Here you will find calculated values of the minimum direct gaps for 7 crystals of space group Cm. The calculations were done with LAK in VASP. The crystal structures had been relaxed with PBE before these calculations were made. Unlike the other columns, the mean atomic mass was not calculated but taken from the formula of each crystal.

| crystal | mean atomic mass (u) | minimum direct gap (eV) |
|---|---|---|
| Sc2HfSiO7 | 37 | 5.269 |
| Y2SiGeO7 | 36 | 4.967 |
| Al5GaN6 | 24 | 4.620 |
| GaIn3O6 | 51 | 1.839 |
| Al2GaSbAs2 | 66 | 1.476 |
| Zn3Cd5Te8 | 111 | 1.344 |
| AlGaIn2As4 | 78 | 0.897 |

Sc2HfSiO7 has the largest minimum direct gap in this set, 5.269 eV, while AlGaIn2As4 has the smallest, 0.897 eV. Crystals with a larger minimum direct gap mostly have a lower mean atomic mass, though not in every case. Sc2HfSiO7 and Al5GaN6 go against this tendency. The minimum direct gap of Sc2HfSiO7 (5.269 eV) is larger than that of Al5GaN6 (4.620 eV), yet its mean atomic mass (37 u) is higher than the mean atomic mass of Al5GaN6 (24 u). Among the crystals, 3 contain oxygen. Their mean minimum direct gap is 4.025 eV, compared with 2.084 eV for the others.